## Crystals that contain oxygen compared by densities of states near the Fermi level

The table lists densities of states near the Fermi level for 9 crystals that contain oxygen, calculated with vdW-DF-cx in SIESTA 5.4.2. Structures were relaxed beforehand with PBEsol. The mean atomic mass is not a calculated result but follows from the formula. Some of these crystals exist only on paper, and calculations of this kind do not show which of them can be made.

| crystal | structure | DOS within 0.2 eV of the Fermi level (states/eV per atom) | mean atomic mass (u) |
|---|---|---|---|
| HfNbPb2O6 | P4/mmm | 0.37 | 78.2 |
| HfNbPb2O6 | P4mm | 0.45 | 78.2 |
| Sr2IrO4 | I4/mmm | 0.52 | 61.6 |
| HfNbO4 | P-4m2 | 0.65 | 55.9 |
| Ba2ZrNbO6 | P4/mmm | 0.24 | 55.5 |
| Ba2VSbO6 | Fm-3m | 0.58 | 54.3 |
| KLaRuSnO6 | F-43m | 0.42 | 49.4 |
| KLaZrRuO6 | F-43m | 0.31 | 46.6 |
| VO2 | P4_2/mnm | 0.49 | 27.6 |

The density of states near the Fermi level ranges from 0.24 states/eV per atom for Ba2ZrNbO6 to 0.65 states/eV per atom for HfNbO4. Here the density of states near the Fermi level gives no clear indication of the mean atomic mass.